### Calculated mean nearest-neighbour distance and work function of films that contain titanium

This table brings together the mean nearest-neighbour distance and work function of 9 films that contain titanium. The numbers come from calculations with PBE in the unnamed plane-wave code.

| crystal | crystal structure | film | mean nearest-neighbour distance (Å) | work function (eV) |
|---|---|---|---|---|
| TiMnSbAs(11-20) | P3m1 | 3.7 Å | 2.5411 | 5.035 |
| TiPtSi2(010) | – | 9 Å, Si at the surface | 2.4202 | 4.756 |
| Ti3Ni2PtGe6(110) | – | 10 Å, Pt at the surface | 2.4809 | 4.518 |
| TiWCN(11-20) | P3m1 | 7.3 Å | 2.0743 | 4.255 |
| TiNbSiGe(010) | Cm | 5.4 Å | 2.4979 | 4.186 |
| TiCo(110) | CsCl type | 8.4 Å | 2.4809 | 4.079 |
| Ti5Cu2Si3(010) | – | 9 Å, Cu at the surface | 2.4693 | 4.052 |
| Ti3Se2S(001) | – | 9 Å, S at the surface | 2.5094 | 3.884 |
| ZrHfTiN3(010) | Imm2 | 9.0 Å | 2.1475 | 2.351 |

The largest work function belongs to TiMnSbAs(11-20) and the smallest work function to ZrHfTiN3(010), with 5.035 eV and 2.351 eV respectively. In this table, the mean nearest-neighbour distance and the work function show no clear relation to each other.